Below you will find 11 films with (110) faces. Their ionisation energy and electron affinity were calculated with PBEsol+D3, and SIESTA 5.4.2 was the program used.

```
crystal        crystal structure    film  ionisation energy (eV)  electron affinity (eV)
CdTe(110)            zinc blende   9.2 Å                    5.34                   3.722
In2Ge2O7(110)               C2/m  16.0 Å                    7.29                   5.893
ZnF2(110)                 rutile  10.2 Å                    7.95                   4.566
Sn2IF3(110)                 Cmcm   8.1 Å                    5.52                   2.699
Zn2CdO3(110)              Cmc2_1  10.1 Å                    5.78                   4.866
ZnS(110)             zinc blende   9.6 Å                    6.14                   3.420
ZnO(110)             zinc blende   4.8 Å                    5.63                   3.874
RbCl(110)              CsCl type  11.0 Å                    5.12                   0.414
GaCuSe2(110)               I-42d   4.0 Å                    5.50                   3.529
RbI(110)               CsCl type  15.4 Å                    4.76                   1.455
AlAs(110)            zinc blende   4.1 Å                    5.53                   3.685
```

One trend stands out: when the electron affinity is larger, the ionisation energy is in most cases higher too. Looking closely, CdTe(110) and ZnS(110) do not fit the pattern. The electron affinity is 3.722 eV for CdTe(110) and 3.420 eV for ZnS(110), while the ionisation energy is 5.34 eV for CdTe(110) and 6.14 eV for ZnS(110), so the ionisation energy of CdTe(110) is lower. Among these crystals, In2Ge2O7(110) has the largest electron affinity (5.893 eV). The smallest value, 0.414 eV, is found for RbCl(110). If we average separately, the 3 crystals that contain oxygen reach a mean electron affinity of 4.878 eV, and the rest reach 2.936 eV.